## Comparing mean nearest-neighbour distance and surface energy in films with (110) faces

The table below collects the mean nearest-neighbour distance and surface energy for 9 films with (110) faces, computed with PET-OMat-S in UPET 0.3.1.

| crystal | crystal structure | film | mean nearest-neighbour distance (Å) | surface energy (J/m²) |
|---|---|---|---|---|
| NiPdGe2(110) | Pmm2 | 7.3 Å | 2.4676 | 0.60 |
| NiPdSiGe(110) | Pmm2 | 4.6 Å | 2.4421 | 0.68 |
| In2Ni3Bi2(110) | C2/m | 8.0 Å | 2.6221 | 0.77 |
| TaVC2(110) | P4/mmm | 4.4 Å | 2.0713 | 1.37 |
| HfTaC2(110) | P4/mmm | 4.5 Å | 2.1897 | 1.60 |
| FeCoNiPt(110) | Pmm2 | 8.4 Å | 2.5076 | 1.80 |
| Ta2CoMo(110) | Heusler | 6.6 Å | 2.6457 | 2.36 |
| VFe(110) | CsCl type | 10.2 Å | 2.4165 | 2.39 |
| FeNi(110) | P4/mmm | 5.2 Å | 2.4791 | 2.49 |

If we look down the mean nearest-neighbour distance column, Ta2CoMo(110) has the largest mean nearest-neighbour distance, 2.6457 Å, while TaVC2(110) has the smallest mean nearest-neighbour distance, 2.0713 Å. As for surface energy and mean nearest-neighbour distance, I can't see a clear link between them in these numbers.